# Worked example: maximum atomic spin moment and work function of films with (111) faces that contain iron

For this exercise we calculated the maximum atomic spin moment and work function of 7 films with (111) faces that contain iron with PBEsol, using SIESTA 5.4.2, and collected the results in the table. Each crystal structure was first relaxed with PBE, and the calculations started from these geometries.

```
crystal,crystal structure,film,max. spin moment of an atom (μB),work function (eV)
Mn3Fe3Pt2(111),–,"9 Å, Mn at the surface",3.739,4.56
FeNi6Pt(111),–,"8 Å, Fe at the surface",3.070,4.80
Fe(111),bcc,7.4 Å,3.017,3.53
Fe3Pt(111),Cu3Au type,4.3 Å,2.988,4.80
FeNi3(111),Cu3Au type,8.2 Å,2.932,5.01
Fe3Ni3Pt2(111),–,"9 Å, Ni at the surface",2.915,4.98
Fe3Pt2Os3(111),–,"9 Å, Os at the surface",2.569,5.58
```

In most cases, the crystal with the larger maximum atomic spin moment has the smaller work function. Compare Mn3Fe3Pt2(111) with Fe(111). Although Mn3Fe3Pt2(111) has the larger maximum atomic spin moment of the two (3.739 μB against 3.017 μB), its work function of 4.56 eV is larger than the 3.53 eV of Fe(111). With a maximum atomic spin moment of 3.017 μB and 2.988 μB, Fe(111) and Fe3Pt(111) are almost alike in this respect. Their work function is not: 3.53 eV against 4.80 eV. The work function ranges from 3.53 eV for Fe(111) to 5.58 eV for Fe3Pt2Os3(111).